For 9 point defects in crystals that contain germanium, the table gives the change in volume per atom and distance to the site's neighbours that MACE yields at the MACE-MPA-0 level.

```
crystal	crystal structure	defect	change in volume (%)	mean distance to neighbours (Å)
GeO2	P4_2/mnm	Sb-doped, cell of 24 atoms	5.117	2.01
ZnGeO3	R-3	In-doped, cell of 40 atoms	2.419	2.16
ZrHfGe2O8	I-4	Sb-doped, cell of 24 atoms	2.413	1.94
SiGeN2O	Cm	F-doped, cell of 30 atoms	0.583	1.79
Ge	P6_3/mmc	Al-doped, cell of 32 atoms	0.192	2.48
W2Si3Ge	Cm	16.7% Ga	-0.027	2.66
Si3Ge13	P3m1	2.56% As	-0.150	2.49
Si7Ge3Sn2	P3m1	14.3% P	-0.345	2.48
Si3Ge3Sn4	Imm2	25% Al	-2.940	2.60
```

- Where the change in volume per atom is larger, the distance to the site's neighbours is usually smaller.
- One exception involves Sb-doped GeO2 and F-doped SiGeN2O. The change in volume per atom of Sb-doped GeO2 is larger (5.117 % against 0.583 %), but its distance to the site's neighbours is larger (2.01 Å against 1.79 Å).
- The distance to the site's neighbours ranges from 1.79 Å for F-doped SiGeN2O to 2.66 Å for W2Si3Ge with 16.7% Ga.
- For the 4 crystals that contain oxygen, the mean distance to the site's neighbours is 1.98 Å, while the remaining crystals average 2.54 Å.